The table below collects the elastic constant C13, elastic constant C11, entropy at 298 K and elastic constant C44 of 8 crystals of space group P4/mmm, all of which were calculated at the PBEsol level with VASP.

```
crystal   C13 (GPa)  C11 (GPa)  entropy at 298 K (J/(K·mol of atoms))  C44 (GPa)
TiRu6Mo      234.05      434.1                                   33.2        184
TaCo2Ru      203.86      403.9                                   30.5        188
Al2NiRu      125.96      303.9                                   24.6        116
ZrHfC2       106.31      477.9                                   17.9        164
MgCdO2       105.37      250.3                                   24.7         73
SrCa2SbN      19.73      124.1                                   33.5         42
NaSn          15.94       70.1                                   44.6         17
K2PdBr4        6.56       27.4                                   46.4          6
```

- In most of these crystals a higher elastic constant C44 is matched by a higher elastic constant C13, although this holds as a tendency rather than a rule.
- A counterexample is provided by TaCo2Ru, whose elastic constant C44 is higher than that of TiRu6Mo (188 GPa against 184 GPa) while its elastic constant C13 is lower (203.86 GPa against 234.05 GPa).
- Averaged over the 3 crystals that contain ruthenium, the elastic constant C44 is 163 GPa, while the other crystals average 60 GPa.